Crystals of four elements: minimum direct gap and mean nearest-neighbour distance

We calculated the minimum direct gap and mean nearest-neighbour distance of 10 crystals of four elements with PW91, using SIESTA 5.4.2, and collected the results in the table below. Mean atomic masses were taken from the formulas rather than calculated.

| crystal | minimum direct gap (eV) | mean atomic mass (u) | mean nearest-neighbour distance (Å) |
|---|---|---|---|
| AlInB2N4 (P3m1) | 0.9 | 27.43 | 1.690 |
| MgHgH3F (Amm2) | 1.0 | 41.15 | 1.915 |
| LiYTi2O6 (Pmn2_1) | 3.0 | 28.76 | 1.937 |
| Ba2GePbF12 (C2/m) | 2.6 | 48.90 | 2.092 |
| Sr2HfTiO6 (P4/mmm) | 2.1 | 49.76 | 2.152 |
| BaSrTi2O6 (Fm-3m) | 1.8 | 41.67 | 2.156 |
| Al7As2P3N2 (Imm2) | 0.4 | 32.83 | 2.239 |
| La2BeAs2Te (P-6m2) | 1.6 | 94.05 | 2.587 |
| Cd4PTe2Br (Pmm2) | 0.3 | 101.96 | 2.657 |
| Cs2Rb2Se3S3 (Cm) | 1.0 | 76.98 | 2.767 |

On the whole, the mean atomic mass and the mean nearest-neighbour distance rise together, though not in every case. Ba2GePbF12 and Al7As2P3N2 run the other way. The mean atomic mass of Ba2GePbF12, at 48.90 u, is higher than the 32.83 u of Al7As2P3N2, yet the mean nearest-neighbour distance of Ba2GePbF12 is smaller, at 2.092 Å against 2.239 Å. The largest mean nearest-neighbour distance belongs to Cs2Rb2Se3S3 (2.767 Å), the smallest mean nearest-neighbour distance to AlInB2N4 (1.690 Å).

Keep in mind that some of these crystals have only been described on paper. The calculations do not tell us whether all of them can be made.